# Density of states near the Fermi level, maximum shift of a host atom, defect formation energy and outward shift of the neighbours of point defects in crystals that contain phosphorus

Listed below are the density of states near the Fermi level, maximum shift of a host atom, defect formation energy and outward shift of the neighbours of 8 point defects in crystals that contain phosphorus, as calculated with r2SCAN+rVV10 in the unnamed code.

| crystal | crystal structure | defect | DOS within 0.4 eV of the Fermi level (states/eV per atom) | max. shift of a host atom (Å) | defect formation energy (eV) | mean outward shift of neighbours (Å) |
|---|---|---|---|---|---|---|
| MoP | WC type | P vacancy, cell of 35 atoms | 0.49 | 0.1 | 3.36 | 0.0 |
| Sc7P3 | P6_3mc | Sc vacancy (site 1 of 3), cell of 39 atoms | 0.87 | 0.4 | 2.77 | 0.0 |
| Co2P | I4/mmm | Co vacancy, +1.5% biaxial strain in the (001) plane, cell of 23 atoms | 0.56 | 0.0 | 1.40 | 0.0 |
| LiNi2P2 | I4/mmm | Ni vacancy, cell of 24 atoms | 0.49 | 0.1 | 1.29 | 0.0 |
| V5P3N | P6_3/mcm | V vacancy (8-fold site), cell of 35 atoms | 0.75 | 0.1 | 0.65 | -0.1 |
| SrCaCu2P2 | P-3m1 | Cu vacancy, cell of 23 atoms | 0.16 | 0.1 | 0.63 | 0.0 |
| InBP2 | R3m | P-on-In antisite, cell of 28 atoms | 0.04 | 0.2 | -0.23 | 0.0 |
| VCrP2Se8 | C2 | Cr-on-P antisite, cell of 36 atoms | 0.20 | 0.2 | -0.49 | 0.1 |

The Sc vacancy in Sc7P3 has the highest density of states near the Fermi level of all entries (0.87 states/eV per atom), while the P-on-In antisite in InBP2 has the lowest (0.04 states/eV per atom). On the whole, a higher defect formation energy tends to come with a higher density of states near the Fermi level. An exception: the P vacancy in MoP has a defect formation energy of 3.36 eV and the V vacancy in V5P3N one of 0.65 eV, so the defect formation energy of the P vacancy in MoP is higher. Even so, the density of states near the Fermi level of the P vacancy in MoP (0.49 states/eV per atom) is lower than that of the V vacancy in V5P3N (0.75 states/eV per atom).

The defect energies are for neutral defects, with atoms exchanged with the pure elements.